## Band gaps for a set of crystals of space group Fm-3m that contain aluminium

Calculated band gaps are given for 9 crystals of space group Fm-3m that contain aluminium. The calculations used r2SCAN and were run in GPAW. Structures were taken from a prior relaxation with PBEsol. Unlike the other columns, the mean atomic mass is obtained from the formula and not computed.

```
crystal     band gap (eV)  mean atomic mass (u)
Na2LiAlH6           3.330                  8.60
KNa2AlF6            6.206                 22.60
Mg2TaAlO6           2.489                 35.25
TaAlGe2O6           2.389                 44.92
Cs2AlAgF6           4.129                 51.47
Cs2NaAlCl6          4.936                 52.85
Nb3Al               0.000                 76.43
AlW3                0.000                144.63
AlRe3               0.000                146.40
```

The 3 crystals that contain sodium have a mean band gap of 4.824 eV. For the others the mean is 1.501 eV. There is a tendency for the mean atomic mass to be lower in crystals whose band gap is larger, with some exceptions. A counterexample is Cs2NaAlCl6 against Mg2TaAlO6: its band gap is larger (4.936 eV against 2.489 eV), but its mean atomic mass of 52.85 u is higher than the 35.25 u of Mg2TaAlO6.